### Mean nearest-neighbour distance and minimum direct gap for a set of films with (11-20) faces that contain tellurium

Listed are 7 films with (11-20) faces that contain tellurium together with their mean nearest-neighbour distance and minimum direct gap. The values were calculated in VASP 6.6.1 with LDA.

```
crystal          crystal structure   film  mean nearest-neighbour distance (Å)  minimum direct gap (eV)
Zn5TeSe4(11-20)                R3m  4.0 Å                               2.3643                    2.355
CdPbTeSe(11-20)                R3m  8.5 Å                               2.7294                    1.190
GaInTe2(11-20)                R-3m  4.2 Å                               2.7641                    0.380
Hg2TeSe(11-20)                P3m1  4.4 Å                               2.5884                    1.458
ZnTe(11-20)               wurtzite  8.5 Å                               2.5544                    2.125
SnPbTe2(11-20)                R-3m  8.9 Å                               2.9619                    0.618
Zn2CdTe3(11-20)               P3m1  6.5 Å                               2.5960                    1.664
```

For most pairs of crystals in the table, the one with the larger mean nearest-neighbour distance has the smaller minimum direct gap. One departure from this pattern concerns SnPbTe2(11-20) and GaInTe2(11-20). The mean nearest-neighbour distance of SnPbTe2(11-20) is larger (2.9619 Å against 2.7641 Å), while its minimum direct gap is larger (0.618 eV against 0.380 eV).